This section reports calculated values of the density, volume per atom and formation energy for 13 crystals that contain calcium. All calculations were carried out in VASP at the PBE+D3 level.

| crystal | density (g/cm³) | volume per atom (Å³) | formation energy (eV/atom) |
|---|---|---|---|
| CaAuBi (half-Heusler) | 9.099 | 27.13 | -0.714 |
| CaHgBi (half-Heusler) | 8.022 | 31.02 | -0.405 |
| CaTlBi (half-Heusler) | 7.280 | 34.47 | -0.312 |
| CaLa2Cu2O6 (I4/mmm) | 6.396 | 12.77 | -2.344 |
| CaLiGaAs2 (P3m1) | 4.198 | 21.09 | -0.843 |
| CaIn2Si2 (P4mm) | 3.936 | 27.50 | 0.052 |
| Ca4Li2CdHg (R-3m) | 3.675 | 27.51 | -0.289 |
| CaMg4O5 (Immm) | 3.502 | 10.30 | -2.799 |
| CaBe2AsP (C2/m) | 3.321 | 16.40 | -0.696 |
| CaMgAsI (Pmm2) | 3.088 | 35.78 | -0.953 |
| Ca4Li2CdAg (R-3m) | 2.956 | 27.70 | -0.238 |
| CsCaCl3 (cubic perovskite) | 2.901 | 31.98 | -2.491 |
| Ca4Li2ZnCd (R-3m) | 2.699 | 27.07 | -0.192 |

Knowledge of the formation energy of a crystal in this table gives little indication of its volume per atom. The largest volume per atom in the table belongs to CaMgAsI (35.78 Å³), whereas the smallest volume per atom is found for CaMg4O5 (10.30 Å³). A comparison of group means shows that the 3 crystals that contain bismuth average 30.87 Å³ in volume per atom, and the others 23.81 Å³.